Calculations with PET-OMAD-S in UPET give the mean nearest-neighbour distance and formation energy shown here. The set holds 9 crystals that contain aluminium. One column is different. The mean atomic mass comes from the formula, not from the calculations.

```json
[
  {"crystal": "MgAl4", "structure": "C2/m", "mean nearest-neighbour distance (Å)": 2.8469, "mean atomic mass (u)": 26.45, "formation energy (eV/atom)": 0.0226},
  {"crystal": "Al2Ga", "structure": "C2/m", "mean nearest-neighbour distance (Å)": 2.8350, "mean atomic mass (u)": 41.23, "formation energy (eV/atom)": 0.0165},
  {"crystal": "Ti4Al3Cu", "structure": "I4/mmm", "mean nearest-neighbour distance (Å)": 2.7713, "mean atomic mass (u)": 41.99, "formation energy (eV/atom)": -0.3139},
  {"crystal": "Al3In", "structure": "P6_3/mmc", "mean nearest-neighbour distance (Å)": 2.8885, "mean atomic mass (u)": 48.94, "formation energy (eV/atom)": 0.1471},
  {"crystal": "Ti3Ta2Al11", "structure": "P4mm", "mean nearest-neighbour distance (Å)": 2.7479, "mean atomic mass (u)": 50.14, "formation energy (eV/atom)": -0.3481},
  {"crystal": "AlCuPt", "structure": "Imma", "mean nearest-neighbour distance (Å)": 2.4846, "mean atomic mass (u)": 95.20, "formation energy (eV/atom)": -0.4308},
  {"crystal": "AlGa2In2Sb5", "structure": "C222", "mean nearest-neighbour distance (Å)": 2.6927, "mean atomic mass (u)": 100.49, "formation energy (eV/atom)": -0.0914},
  {"crystal": "TaAl", "structure": "C2/m", "mean nearest-neighbour distance (Å)": 2.7949, "mean atomic mass (u)": 103.97, "formation energy (eV/atom)": -0.1390},
  {"crystal": "AlPt3", "structure": "I4/mcm", "mean nearest-neighbour distance (Å)": 2.6481, "mean atomic mass (u)": 153.06, "formation energy (eV/atom)": -0.7088}
]
```

At the top of the range is Al3In, with the largest mean nearest-neighbour distance: 2.8885 Å. At the bottom is AlCuPt, with 2.4846 Å. Crystals with a larger mean nearest-neighbour distance mostly have a higher formation energy as well. The trend is not strict. Not every crystal fits. Ti4Al3Cu has a larger mean nearest-neighbour distance than AlGa2In2Sb5 (2.7713 Å against 2.6927 Å), but a lower formation energy (-0.3139 eV/atom against -0.0914 eV/atom).